Calculated density, effective hole mass, band gap and formation energy for crystals that contain scandium

Below are 15 crystals that contain scandium. Their density, effective hole mass, band gap and formation energy come from PBEsol calculations carried out in VASP.

| crystal | density (g/cm³) | hole mass (mₑ) | band gap (eV) | formation energy (eV/atom) |
|---|---|---|---|---|
| ScBiO3 (P-3m1) | 7.7 | 0.9 | 1.7 | -2.3018 |
| ScInN2 (Amm2) | 6.5 | 0.7 | 0.7 | -0.9224 |
| Y2Sc2Ga2InN7 (Imm2) | 6.2 | 0.4 | 1.1 | -1.0851 |
| ScAlIn2O6 (R-3) | 5.9 | 2.0 | 2.4 | -2.4389 |
| LaScO3 (R3c) | 5.8 | 1.1 | 4.2 | -3.6220 |
| Sc3GaInN5 (Cm) | 5.8 | 0.5 | 1.0 | -1.2125 |
| Sc5AlIn2N8 (P2) | 5.5 | 0.7 | 1.3 | -1.3729 |
| Sc5GaInN7 (Cm) | 5.4 | 0.6 | 0.7 | -1.4574 |
| Sc3In4BN8 (P3m1) | 5.3 | 0.5 | 0.5 | -0.5846 |
| Y4ScInN6 (P-6m2) | 5.2 | 0.2 | 0.9 | -1.4621 |
| Y2Sc6AlInN10 (Pm) | 5.2 | 0.7 | 0.3 | -1.6802 |
| YSc4Al4GaN10 (C2) | 4.8 | 0.5 | 0.9 | -1.4892 |
| Sc2GaInSi4O14 (C2) | 4.1 | 2.3 | 3.9 | -2.8164 |
| Sc3PO7 (R3m) | 3.2 | 2.9 | 4.7 | -3.2400 |
| ScAl2B5P8 (Cm) | 2.9 | 0.4 | 0.3 | -0.1970 |

The effective hole mass and the formation energy tend to move in opposite directions: a larger effective hole mass usually means a lower formation energy. The tendency does not hold for ScInN2 and Y4ScInN6. Although ScInN2 has the larger effective hole mass, 0.7 mₑ compared with 0.2 mₑ, its formation energy of -0.9224 eV/atom is higher than the -1.4621 eV/atom of Y4ScInN6. Another exception is Sc5AlIn2N8 compared with YSc4Al4GaN10. Although Sc5AlIn2N8 has the larger effective hole mass, 0.7 mₑ against 0.5 mₑ for YSc4Al4GaN10, it has a higher formation energy: -1.3729 eV/atom against -1.4892 eV/atom. Averaged over the 5 crystals that contain oxygen, the effective hole mass is 1.8 mₑ. For the remaining crystals the mean is 0.5 mₑ.